Table of defect formation energy and outward shift of the neighbours for silicon vacancies in crystals that contain silicon

Using VASP 6.6.1 at the PBEsol level, we calculated the defect formation energy and outward shift of the neighbours of 7 silicon vacancies in crystals that contain silicon. The results are tabulated below.

| crystal | crystal structure | defect | defect formation energy (eV) | mean outward shift of neighbours (Å) |
|---|---|---|---|---|
| Si3SnC4 | Cm | Si vacancy (site 3 of 3), cell of 31 atoms | 6.97 | 0.47 |
| Si15C | Amm2 | Si vacancy (site 5 of 11), cell of 31 atoms | 2.65 | 0.14 |
| Si | R-3 | Si vacancy (site 2 of 2), cell of 31 atoms | 2.41 | 0.05 |
| Si7GeSn2 | Imm2 | Si vacancy (site 3 of 7), cell of 29 atoms | 1.40 | −0.39 |
| Si2GeSnC2 | P3m1 | Si vacancy (4-fold site), cell of 23 atoms | 1.04 | −0.05 |
| Ba3Si4 | P4_2/mnm | Si vacancy (8-fold site), cell of 27 atoms | 0.23 | −0.16 |
| Si3C | R-3m | Si vacancy (next to 4 Si), cell of 31 atoms | −1.23 | −0.42 |

On the whole, the outward shift of the neighbours tends to rise with the defect formation energy. The Si vacancy in Si7GeSn2 and the Si vacancy in Si2GeSnC2 go against this tendency. The Si vacancy in Si7GeSn2 has the higher defect formation energy (1.40 eV against 1.04 eV), yet its outward shift of the neighbours is smaller (−0.39 Å against −0.05 Å). The defect formation energy ranges from −1.23 eV for the Si vacancy in Si3C to 6.97 eV for the Si vacancy in Si3SnC4.

All defects are treated as neutral. Their energies refer to atoms exchanged with the pure elements.